Calculations with LDA, carried out in CP2K, provide the mean nearest-neighbour distance and net spin moment per atom of the 12 crystals of four elements listed in the table below.

| crystal | structure | mean nearest-neighbour distance (Å) | net moment per atom (μB) |
|---|---|---|---|
| MnSbSe2I | C2/m | 2.65 | 1.000 |
| MnBiSbTe4 | R3m | 2.93 | 0.714 |
| Cr2AlCuSe6 | R3 | 2.46 | 0.468 |
| KTiPCl | R3m | 2.63 | 0.238 |
| VGe2SbTe5 | P3m1 | 2.83 | 0.231 |
| Mn2FeP6C6 | P-31m | 1.70 | 0.132 |
| NaVAgF6 | F-43m | 2.00 | 0.111 |
| VSnSe2S2 | Pm | 2.42 | 0.093 |
| TiAl2PbO6 | P-3m1 | 1.89 | 0.000 |
| Sc2CuSeS3 | P-6m2 | 2.41 | 0.000 |
| TiCo6SiGe5 | P6mm | 2.38 | 0.000 |
| AlCuSnO4 | Imma | 1.95 | 0.000 |

Crystals with a larger mean nearest-neighbour distance tend to have a larger net spin moment per atom as well, although the relation is not strict. The tendency does not hold for Sc2CuSeS3 and Mn2FeP6C6. The mean nearest-neighbour distance is 2.41 Å for Sc2CuSeS3 and 1.70 Å for Mn2FeP6C6, but the net spin moment per atom of Sc2CuSeS3, 0.000 μB, is smaller than the 0.132 μB of Mn2FeP6C6. The 3 crystals that contain antimony have a mean net spin moment per atom of 0.648 μB, against 0.116 μB for the remaining crystals.